Films that contain aluminium: electron affinity and band gap

Values of electron affinity and band gap are given for 10 films that contain aluminium. All were calculated with PBEsol+D3 in SIESTA. Structures: relaxed with PBEsol prior to the calculations reported here.

| crystal | crystal structure | film | electron affinity (eV) | band gap (eV) |
|---|---|---|---|---|
| LiAlO2(001) | P4_12_12 | 14.1 Å | 2.507 | 3.893 |
| Al2O3(11-20) | R-3c | 4.8 Å | 3.859 | 2.915 |
| LiAlS2(11-20) | P3m1 | 5.6 Å | 3.323 | 2.854 |
| Al4GaP5(11-20) | R3m | 3.9 Å | 3.665 | 2.115 |
| AlInO3(11-20) | R3c | 10.3 Å | 4.803 | 1.854 |
| GaAlN2(11-20) | P3m1 | 4.7 Å | 3.826 | 1.638 |
| AlIn3P4(11-20) | P3m1 | 6.1 Å | 4.239 | 1.193 |
| Al3Ga2Sb4As(11-20) | R3m | 8.6 Å | 4.018 | 0.708 |
| AlGaInSb3(100) | Imm2 | 8.9 Å | 3.837 | 0.698 |
| AlGa2As2P(11-20) | P3m1 | 5.9 Å | 4.945 | 0.268 |

Crystals with a larger electron affinity tend to have a smaller band gap. Against the trend, AlInO3(11-20), although its electron affinity (4.803 eV) is larger than that of AlGaInSb3(100) (3.837 eV), has a band gap of 1.854 eV, which is larger than the 0.698 eV of AlGaInSb3(100). LiAlO2(001) has the smallest electron affinity in the table, at 2.507 eV. The largest electron affinity, 4.945 eV, is found for AlGa2As2P(11-20).